The table lists volume per atom and static permittivity for 6 crystals of space group P-4m2. All values are calculated with PBE in Quantum ESPRESSO.

```
crystal  volume per atom (Å³)  static relative permittivity
KNa3Te2                  36.3                           8.5
Mg2TeSe                  30.5                           7.8
Zn2SeS                   21.8                          10.1
MgZnS2                   21.6                           8.0
GaAlP2                   20.8                          11.6
ScAlN2                   12.6                          11.3
```

Mostly, a crystal with a higher static permittivity has a smaller volume per atom. Against the trend, KNa3Te2 has a higher static permittivity than Mg2TeSe, 8.5 against 7.8, while its volume per atom of 36.3 Å³ is larger than the 30.5 Å³ of Mg2TeSe. KNa3Te2 has the largest volume per atom (36.3 Å³), and ScAlN2 has the smallest volume per atom (12.6 Å³).